**Computed maximum gap near the Fermi level and distance to the site's neighbours across point defects in crystals that contain selenium**

Using VASP and PBE+D3(BJ), we calculated the maximum gap near the Fermi level and distance to the site's neighbours of 9 point defects in crystals that contain selenium, and the table that follows lists them for each crystal.

```
crystal    crystal structure                                                               defect  max. gap near the Fermi level (eV)  mean distance to neighbours (Å)
BiSbTe2Se                R3m                                           Br-doped, cell of 30 atoms                                0.21                            3.068
SnSeS                   P3m1                   16.7% P, +0.75% biaxial strain in the (0001) plane                                0.27                            2.593
Se                    P3_121   As-doped, +3% biaxial strain in the (0001) plane, cell of 27 atoms                                0.29                            2.464
W4TeSe7                 P3m1                                           Sb-doped, cell of 36 atoms                                0.52                            2.756
W2SeS3                 P-3m1                                                             8.33% Nb                                0.53                            2.496
WMoSe2S2                P3m1  I-doped, +1.5% biaxial strain in the (0001) plane, cell of 24 atoms                                0.55                            2.764
K4SrSe2F2             P4/mmm                                                             12.5% Sb                                0.56                            3.497
Al2SeS                  P3m1                                           As-doped, cell of 48 atoms                                0.68                            2.416
SbSeI                   Pnma                                                               25% Mg                                1.26                            2.760
```

The distance to the site's neighbours ranges from 2.416 Å for As-doped Al2SeS up to 3.497 Å for K4SrSe2F2 with 12.5% Sb. If you compare the distance to the site's neighbours with the maximum gap near the Fermi level, you will not find a consistent pattern in this table. In distance to the site's neighbours, Sb-doped W4TeSe7 and SbSeI with 25% Mg hardly differ (2.756 Å against 2.760 Å). In maximum gap near the Fermi level, however, they do: 0.52 eV for Sb-doped W4TeSe7, 1.26 eV for SbSeI with 25% Mg.